## Shear modulus, lattice parameter c, density and Poisson's ratio for crystals with the hcp structure

The values in the table are not measured but calculated: shear modulus, lattice parameter c, density and Poisson's ratio for 11 crystals with the hcp structure, obtained with PET-OMat-S in UPET.

| crystal | shear modulus (GPa) | c (Å) | density (g/cm³) | Poisson's ratio |
|---|---|---|---|---|
| Hf | 58 | 5.06 | 13.227 | 0.267 |
| Ir | 122 | 4.44 | 21.915 | 0.338 |
| Pt | 29 | 4.66 | 20.595 | 0.443 |
| Li | 4 | 4.95 | 0.573 | 0.346 |
| Be | 127 | 3.56 | 1.910 | 0.109 |
| Rb | 2 | 8.23 | 1.556 | 0.260 |
| Y | 18 | 5.68 | 4.494 | 0.275 |
| Zr | 28 | 5.15 | 6.473 | 0.355 |
| Co | 93 | 4.01 | 9.069 | 0.244 |
| Os | 241 | 4.35 | 21.998 | 0.241 |
| Fe | 130 | 3.88 | 9.086 | 0.239 |

If we order the crystals by density, the shear modulus mostly increases along the list as well. Not every pair follows this. Although Pt has a higher density than Be (20.595 g/cm³ against 1.910 g/cm³), its shear modulus is lower (29 GPa against 127 GPa). The density is 21.915 g/cm³ for Ir and 21.998 g/cm³ for Os, nearly the same. The shear modulus, however, is 122 GPa for the first and 241 GPa for the second. Of the crystals in the table, Os has the highest density, 21.998 g/cm³, and Li the lowest, 0.573 g/cm³.